**Table of band gaps for crystals that contain iodine**

This table covers band gaps for 20 crystals that contain iodine. The numbers come from calculations. They were run in FLEUR with LDA. The crystal structures were relaxed beforehand with r2SCAN+D3(BJ). The atomic mass values are not results of the calculations. They follow from the composition in the formula.

```json
[
  {"crystal": "CuI", "structure": "P4/nmm", "mean atomic mass (u)": 95.2, "band gap (eV)": 1.4},
  {"crystal": "SnPbI6", "structure": "R3", "mean atomic mass (u)": 135.9, "band gap (eV)": 0.6},
  {"crystal": "BiTeI", "structure": "P3m1", "mean atomic mass (u)": 154.5, "band gap (eV)": 1.1},
  {"crystal": "Bi2Se2ICl", "structure": "Pmn2_1", "mean atomic mass (u)": 123.0, "band gap (eV)": 1.3},
  {"crystal": "HgI", "structure": "rock salt", "mean atomic mass (u)": 163.7, "band gap (eV)": 0.0},
  {"crystal": "TeI2", "structure": "rutile", "mean atomic mass (u)": 127.1, "band gap (eV)": 0.7},
  {"crystal": "PbI2", "structure": "P6_3mc", "mean atomic mass (u)": 153.7, "band gap (eV)": 2.1},
  {"crystal": "AuI", "structure": "P4_2/ncm", "mean atomic mass (u)": 161.9, "band gap (eV)": 1.3},
  {"crystal": "CuI", "structure": "P3m1", "mean atomic mass (u)": 95.2, "band gap (eV)": 1.5},
  {"crystal": "SbSI", "structure": "Pnma", "mean atomic mass (u)": 93.6, "band gap (eV)": 1.5},
  {"crystal": "MgI2", "structure": "CdI2 type", "mean atomic mass (u)": 92.7, "band gap (eV)": 3.4},
  {"crystal": "Bi2S2ICl", "structure": "Pmn2_1", "mean atomic mass (u)": 107.4, "band gap (eV)": 1.6},
  {"crystal": "HgI", "structure": "zinc blende", "mean atomic mass (u)": 163.7, "band gap (eV)": 0.0},
  {"crystal": "BiI", "structure": "C2/m", "mean atomic mass (u)": 167.9, "band gap (eV)": 0.6},
  {"crystal": "AsI3", "structure": "R-3", "mean atomic mass (u)": 113.9, "band gap (eV)": 2.0},
  {"crystal": "BiI", "structure": "P6_3/mmc", "mean atomic mass (u)": 167.9, "band gap (eV)": 0.0},
  {"crystal": "SeI2", "structure": "rutile", "mean atomic mass (u)": 110.9, "band gap (eV)": 0.8},
  {"crystal": "CdI2", "structure": "P6_3mc", "mean atomic mass (u)": 122.1, "band gap (eV)": 2.0},
  {"crystal": "HgI", "structure": "CsCl type", "mean atomic mass (u)": 163.7, "band gap (eV)": 0.0},
  {"crystal": "BiSeI", "structure": "Pnma", "mean atomic mass (u)": 138.3, "band gap (eV)": 1.4}
]
```

There is an inverse trend here. Where the band gap is larger, the mean atomic mass is mostly lower. Not every pair fits. PbI2 has the larger band gap, 2.1 eV compared with 0.8 eV for SeI2. Its mean atomic mass, 153.7 u, is higher than the 110.9 u of SeI2. 3 of the crystals contain mercury. Their mean band gap is 0.0 eV. For the others it is 1.4 eV.